**Films that contain indium: electron affinity, band gap and ionisation energy**

For 7 films that contain indium we calculated the electron affinity, band gap and ionisation energy with PBE+D3(BJ) in GPAW. The values are set out in the following table. All structures were first relaxed at the PBE level.

| crystal | crystal structure | film | electron affinity (eV) | band gap (eV) | ionisation energy (eV) |
|---|---|---|---|---|---|
| In2PN(11-20) | P3m1 | 7.8 Å | 4.61 | 0.657 | 5.269 |
| In3Sb2P(100) | I-4m2 | 4.5 Å | 3.81 | 0.789 | 4.594 |
| In2SeS(100) | Pmn2_1 | 8.2 Å | 4.39 | 1.307 | 5.702 |
| InN(110) | zinc blende | 10.7 Å | 4.76 | 0.429 | 5.192 |
| InSb(110) | – | 9 Å, Sb at the surface | 3.64 | 0.777 | 4.419 |
| In4CdAs4S(11-20) | R3m | 6.5 Å | 4.30 | 0.732 | 5.034 |
| In3As2P(11-20) | P3m1 | 4.3 Å | 3.42 | 1.692 | 5.110 |

The band gap ranges from 0.429 eV for InN(110) to 1.692 eV for In3As2P(11-20). Broadly, band gap and electron affinity move in opposite directions: where the band gap is larger, the electron affinity is usually smaller. This does not hold for every pair. In2SeS(100) has the larger band gap (1.307 eV against 0.777 eV for InSb(110)), yet its electron affinity is larger: 4.39 eV against 3.64 eV.